We calculated the gap between filled and empty levels and defect formation energy of 16 point defects in crystals that contain zirconium with r2SCAN+rVV10, using the unnamed plane-wave code, and the results are listed below.

| crystal | crystal structure | defect | gap between filled and empty levels (eV) | defect formation energy (eV) |
|---|---|---|---|---|
| ZrVF6 | Fm-3m | Zr-on-V antisite, cell of 32 atoms | 0.00 | 1.1 |
| Zr2HfTiO8 | C222 | O vacancy (next to 1 Ti and 2 Zr), cell of 35 atoms | 0.76 | 6.3 |
| ZrHf3O8 | P-4m2 | Zr-on-Hf antisite (site 2 of 2), cell of 48 atoms | 4.91 | 0.1 |
| ZrHfGe2O8 | I-4 | Ge vacancy (site 1 of 2), cell of 23 atoms | 1.17 | 11.4 |
| ZrHf2Si4SnO16 | Immm | Hf-on-Si antisite (site 2 of 2), cell of 24 atoms | 3.11 | -2.5 |
| ZrHfO4 | I4_1/a | Zr-on-Hf antisite, cell of 24 atoms | 4.79 | 0.1 |
| Ba2ZrTiO6 | P4mm | Li interstitial, cell of 31 atoms | 0.00 | 1.2 |
| Zr2TiSnN4Cl4 | Fmm2 | Zr interstitial, cell of 37 atoms | 0.80 | -1.0 |
| Zr4Te3Se3S2 | P3m1 | Zr vacancy (site 1 of 4), cell of 47 atoms | 0.07 | 4.7 |
| ZrSnS4 | P2/m | Zr vacancy, cell of 23 atoms | 0.00 | 7.9 |
| Zr3Ni3Sb4 | I-43d | Sb interstitial, cell of 41 atoms | 0.00 | 4.8 |
| ZrTi3O8 | P2/m | O vacancy (site 2 of 4), cell of 47 atoms | 0.04 | 5.3 |
| ZrPtTeS3 | P3m1 | Zr vacancy, cell of 23 atoms | 0.00 | 8.8 |
| ZrTi2Pb3O9 | Cm | Zr-on-Pb antisite (5-fold site), cell of 30 atoms | 0.00 | -2.1 |
| ZrTiPb2O6 | P4mm | O vacancy (next to 1 Ti), cell of 29 atoms | 0.91 | 5.1 |
| ZrO2 | P4_2/nmc | O vacancy, cell of 23 atoms | 1.33 | 6.4 |

Crystals that contain hafnium (5 of them) have a mean gap between filled and empty levels of 2.95 eV, whereas the other crystals average 0.29 eV. Sorting by gap between filled and empty levels does not bring any clear order into defect formation energy for this set.